**Calculated density, volume per atom and maximum atomic spin moment for crystals that contain silicon**

I calculated the density, volume per atom and maximum atomic spin moment of 6 crystals that contain silicon with PBEsol. The program used was the unnamed code. The results are collected in the table. Unlike the other values, the mean atomic mass is not a result of the calculations. It is taken from the formula.

```
crystal    structure  mean atomic mass (u)  density (g/cm³)  volume per atom (Å³)  max. spin moment of an atom (μB)
V2Mn2SiGe       P4mm                  52.1             6.83                 12.66                              1.72
Fe4SiGe3          R3                  58.7             8.25                 11.80                              1.09
VSiN2F2           Pm                  24.2             3.07                 13.08                              0.66
LaCoSi        P4/nmm                  75.3             6.55                 19.09                              0.36
CeCu2SiGe       I4mm                  73.6             7.50                 16.29                              0.22
TiSi2       fluorite                  34.7             3.41                 16.90                              0.00
```

Of all crystals in the table, LaCoSi has the largest volume per atom, at 19.09 Å³. Fe4SiGe3 has the smallest volume per atom, at 11.80 Å³. When the volume per atom is larger, the maximum atomic spin moment is usually smaller.

The trend does not hold for V2Mn2SiGe and Fe4SiGe3. V2Mn2SiGe has a volume per atom of 12.66 Å³, while Fe4SiGe3 has 11.80 Å³. However, V2Mn2SiGe has a maximum atomic spin moment of 1.72 μB, which is larger than the 1.09 μB of Fe4SiGe3. I split the table into two groups. The 3 crystals that contain germanium have a mean volume per atom of 13.58 Å³. For the rest, the mean is 16.36 Å³.